## Results for crystals that contain oxygen: volume per atom, band gap and density

We computed volume per atom, band gap and density with r2SCAN+SOC in the unnamed plane-wave code for 12 crystals that contain oxygen, and the table gives the results. Unlike the other columns, the mean atomic mass needs no calculation, since the formula fixes it.

| crystal | volume per atom (Å³) | band gap (eV) | density (g/cm³) | mean atomic mass (u) |
|---|---|---|---|---|
| KHf2BiO6 (Fm-3m) | 13.871 | 0.8 | 8.392 | 70.11 |
| BaO (NiAs type) | 20.536 | 2.9 | 6.199 | 76.66 |
| KTi2BiO6 (Fm-3m) | 11.809 | 1.5 | 6.184 | 43.98 |
| KZr2BiO6 (Fm-3m) | 14.186 | 0.7 | 6.163 | 52.65 |
| GeO2 (Pbca) | 9.658 | 2.9 | 5.997 | 34.88 |
| LuScAs2O8 (I-4m2) | 12.065 | 4.5 | 5.709 | 41.48 |
| Ba3ZnN2O (P4/mmm) | 22.085 | 0.6 | 5.600 | 74.48 |
| BaCaTi2O6 (Fm-3m) | 12.122 | 2.2 | 5.056 | 36.91 |
| TcO3 (ReO3 type) | 13.002 | 0.0 | 4.658 | 36.25 |
| CuScO2 (R-3m) | 12.710 | 2.5 | 4.589 | 35.12 |
| CaMoO4 (I4_1/a) | 12.953 | 3.8 | 4.274 | 33.34 |
| SiO2 (Pbca) | 8.033 | 6.9 | 4.140 | 20.03 |

The mean atomic mass and the volume per atom move in the same direction for most of these crystals, with a higher mean atomic mass generally meaning a larger volume per atom. The tendency does not hold for KTi2BiO6 compared with CaMoO4. Although the mean atomic mass of KTi2BiO6 is higher, at 43.98 u against 33.34 u, its volume per atom of 11.809 Å³ is smaller than the 12.953 Å³ of CaMoO4. The 3 crystals that contain barium have a mean volume per atom of 18.248 Å³, and the others one of 12.032 Å³.